Values of ionisation energy and minimum direct gap were calculated for 12 films with (11-20) faces using LDA in GPAW and are tabulated here.

| crystal | crystal structure | film | ionisation energy (eV) | minimum direct gap (eV) |
|---|---|---|---|---|
| SiGeSn2(11-20) | R3m | 4.2 Å, H-capped | 5.1 | 1.787 |
| Si2Ge5C(11-20) | P3m1 | 9.4 Å | 4.8 | 0.277 |
| Hg3TeS2(11-20) | P3m1 | 4.3 Å | 5.5 | 1.205 |
| Zn4SeS3(11-20) | P3m1 | 3.8 Å | 6.4 | 2.977 |
| Hg2TeSe(11-20) | P3m1 | 8.9 Å | 5.4 | 0.756 |
| Al2PN(11-20) | P3m1 | 5.2 Å | 5.5 | 1.553 |
| Pb3TeSeS(11-20) | P3m1 | 8.6 Å | 4.9 | 0.993 |
| Ga2BiAs(11-20) | R3m | 8.4 Å | 4.6 | 0.651 |
| MgCdS2(11-20) | P3m1 | 4.0 Å | 6.6 | 2.833 |
| AlBAs2(11-20) | R3m | 16.4 Å | 4.8 | 0.631 |
| CdHgSeS(11-20) | R3m | 6.3 Å | 5.7 | 1.111 |
| Ga2AsP(11-20) | R3m | 5.9 Å | 5.4 | 0.466 |

- Across the table, Zn4SeS3(11-20) is at the top end of the minimum direct gap range with 2.977 eV, and Si2Ge5C(11-20) is at the bottom end with 0.277 eV.
- There is a positive tendency: where the minimum direct gap is larger, the ionisation energy is usually higher.
- One exception is SiGeSn2(11-20) compared with CdHgSeS(11-20). Its minimum direct gap of 1.787 eV exceeds the 1.111 eV of CdHgSeS(11-20), while its ionisation energy of 5.1 eV is lower than the 5.7 eV of CdHgSeS(11-20).
- The 5 crystals that contain sulfur have a mean minimum direct gap of 1.824 eV, against 0.874 eV for the others.